# Computed mean nearest-neighbour distance, electron affinity and band gap for a set of films that contain sulfur

The table below lists the mean nearest-neighbour distance, electron affinity and band gap of 9 films that contain sulfur, all calculated with PBE in VASP 6.6.1.

```
crystal,crystal structure,film,mean nearest-neighbour distance (Å),electron affinity (eV),band gap (eV)
PbSnS2(10-10),R-3m,3.6 Å,2.609,3.8,0.5
MgCdS2(11-20),P3m1,4.1 Å,2.409,3.5,2.9
Cu6Ag2SO3(0001),–,"12 Å, S at the surface",1.961,4.3,0.9
Mg2TeS(010),Cm,6.5 Å,2.505,3.1,2.4
Zn3TeS2(10-10),–,"10 Å, Te at the surface",2.375,3.6,0.8
AgPS3(110),C2/m,22.6 Å,2.148,4.3,1.4
Zn4CdSeS4(11-20),R3m,5.9 Å,2.340,3.8,2.2
Li2S(111),antifluorite,6.6 Å,2.432,1.2,3.5
Cd5Te3S2(110),–,"12 Å, S at the surface",2.684,4.6,0.8
```

There is no obvious trend linking mean nearest-neighbour distance to electron affinity among these crystals. With mean nearest-neighbour distances of 2.409 Å and 2.432 Å, MgCdS2(11-20) and Li2S(111) are almost level in mean nearest-neighbour distance, but not in electron affinity, where they reach 3.5 eV and 1.2 eV.